**Table of effective hole mass and band gap for crystals that contain phosphorus**

This table holds calculated effective hole mass and band gap for 15 crystals that contain phosphorus. The method is mBJ, and the program is VASP 6.6.1. All structures were first relaxed with r2SCAN. The calculations here then started from them. The mean atomic mass is read off the formula. It is not an output of the calculations.

```
crystal           hole mass (mₑ)  mean atomic mass (u)  band gap (eV)
Mg2GeSnAs3P (P1)           0.311                 61.96           1.65
Al12SbAs2P9 (Cm)           0.388                 36.42           1.63
Mg3P2 (P-3m1)              0.407                 26.97           1.90
In4Sb3P (P-43m)            0.080                106.94           0.37
CaAlPO (P6_3mc)            0.502                 28.51           3.32
In4As3P (I-42m)            0.141                 89.38           0.79
Al6Sb5P (Pm)               0.252                 66.81           1.22
Al8Sb3As2P3 (Pm)           0.304                 51.49           1.33
Al2PN (R3m)                0.419                 24.74           0.39
Mg2GeSnP4 (I-4)            0.423                 45.48           2.32
In4AsP3 (I-42m)            0.211                 78.39           1.28
AgHgPS3 (Cc)               1.539                 72.60           1.77
Al4PN3 (Pm)                0.441                 22.62           1.50
RbCdP (P4/nmm)             0.665                 76.28           1.57
In3As2P (Cmc2_1)           0.187                 87.55           0.93
```

The effective hole mass ranges from 0.080 mₑ for In4Sb3P up to 1.539 mₑ for AgHgPS3. Crystals with a larger band gap mostly have a larger effective hole mass too. Compare Mg3P2 and RbCdP. The band gap of Mg3P2 is larger, 1.90 eV against 1.57 eV, but its effective hole mass is smaller: 0.407 mₑ against 0.665 mₑ. Another pair that does not fit is Al8Sb3As2P3 and Al2PN. With 1.33 eV against 0.39 eV, Al8Sb3As2P3 has the larger band gap. Its effective hole mass, however, is smaller: 0.304 mₑ for Al8Sb3As2P3 against 0.419 mₑ for Al2PN.